**The mean nearest-neighbour distance and density of crystals of space group Fm-3m that contain fluorine compared**

The table below lists the mean nearest-neighbour distance and density of 10 crystals of space group Fm-3m that contain fluorine, all calculated with PET-OMat-S in UPET.

| crystal | mean nearest-neighbour distance (Å) | density (g/cm³) |
|---|---|---|
| SrMnF6 | 1.91 | 2.754 |
| MgZrF6 | 2.01 | 2.906 |
| ZrCrF6 | 2.04 | 2.987 |
| K2FeAgF6 | 2.23 | 3.575 |
| Rb2TeF6 | 2.35 | 3.585 |
| Rb2CaMgF6 | 2.26 | 3.621 |
| RbKCo2F6 | 2.25 | 4.132 |
| Cs2RbBiF6 | 2.57 | 4.521 |
| Cs2InTlF6 | 2.43 | 5.203 |
| AsF3 | 2.35 | 5.452 |

The density is highest for AsF3, at 5.452 g/cm³, and lowest for SrMnF6, at 2.754 g/cm³. There is a general tendency for the mean nearest-neighbour distance to be larger in crystals whose density is higher, even if not every pair follows it. One exception is RbKCo2F6 compared with Rb2TeF6. Its density of 4.132 g/cm³ exceeds the 3.585 g/cm³ of Rb2TeF6, while its mean nearest-neighbour distance of 2.25 Å is smaller than the 2.35 Å of Rb2TeF6.